The following table gives 10 crystals of the CdI2 type together with their mean nearest-neighbour distance, lattice parameter c and density, as obtained from PBEsol calculations run in VASP. Do not mistake the mean atomic mass for a computed property, because it comes straight from the formula of each crystal.

\begin{tabular}{lrrrr}
\hline
crystal & mean nearest-neighbour distance (Å) & mean atomic mass (u) & c (Å) & density (g/cm³) \\
\hline
Ti2O & 2.11 & 37.2 & 4.729 & 5.2 \\
GaSi2 & 2.72 & 42.0 & 7.230 & 4.5 \\
SrSi2 & 2.65 & 47.9 & 5.020 & 3.5 \\
Al2Mo & 2.60 & 50.0 & 2.690 & 5.6 \\
Mg2Pb & 3.17 & 85.3 & 7.629 & 5.7 \\
LaGe2 & 2.75 & 94.7 & 4.236 & 6.8 \\
RuMo2 & 2.64 & 97.7 & 2.712 & 11.0 \\
HfTe2 & 2.86 & 144.6 & 6.613 & 8.4 \\
Ta2Mo & 2.76 & 152.6 & 2.848 & 15.1 \\
BaPb2 & 3.22 & 183.9 & 5.236 & 8.4 \\
\hline
\end{tabular}

- At one end of the range is Ta2Mo, whose density is highest in the table at 15.1 g/cm³, and at the other end is SrSi2, whose density is lowest, at 3.5 g/cm³.
- Crystals with a higher mean atomic mass tend to have a higher density as well, although the trend is not strict.
- Not every pair follows this pattern. Compare SrSi2 and Ti2O: SrSi2 has the higher mean atomic mass, 47.9 u to 37.2 u, and still its density, 3.5 g/cm³, is lower than the 5.2 g/cm³ of Ti2O.
- At first sight it may seem odd that SrSi2 is less dense than Ti2O even though its atoms are heavier. The explanation is that they take up more room, 22.78 Å³ per atom against 11.91 Å³, and density is the mean atomic mass divided by the volume per atom.
- It helps to split the table in two. Of the crystals, 3 contain molybdenum, and their mean density is 10.6 g/cm³, whereas the other crystals have a mean of 6.1 g/cm³.